This table gives calculated values of mean nearest-neighbour distance and formation energy for 16 crystals of space group P6_3/mmc. The calculations were done with r2SCAN in VASP.

| crystal | mean nearest-neighbour distance (Å) | formation energy (eV/atom) |
|---|---|---|
| Ac3Si | 3.40 | −0.09 |
| CaIn2 | 3.04 | −0.59 |
| Ti3In | 2.93 | −0.19 |
| AsTe | 2.87 | 0.34 |
| MgAu3 | 2.87 | −0.41 |
| CaCuBi | 2.87 | −0.58 |
| ThRh2 | 2.80 | −0.84 |
| TiAlAu | 2.66 | −0.55 |
| SrAl2As2 | 2.66 | −0.82 |
| HgS | 2.50 | −0.11 |
| Nb2MnCo3 | 2.49 | −0.08 |
| Zr3AlC2 | 2.42 | −0.90 |
| NaO | 2.30 | −0.51 |
| LiAlC | 2.19 | −0.05 |
| Hf4Al3C6 | 2.15 | −0.86 |
| NaBC | 1.96 | −0.17 |

Of the crystals in the table, Ac3Si has the largest mean nearest-neighbour distance, at 3.40 Å, and NaBC has the smallest, at 1.96 Å. Knowing the formation energy of a crystal in this table tells us little about its mean nearest-neighbour distance.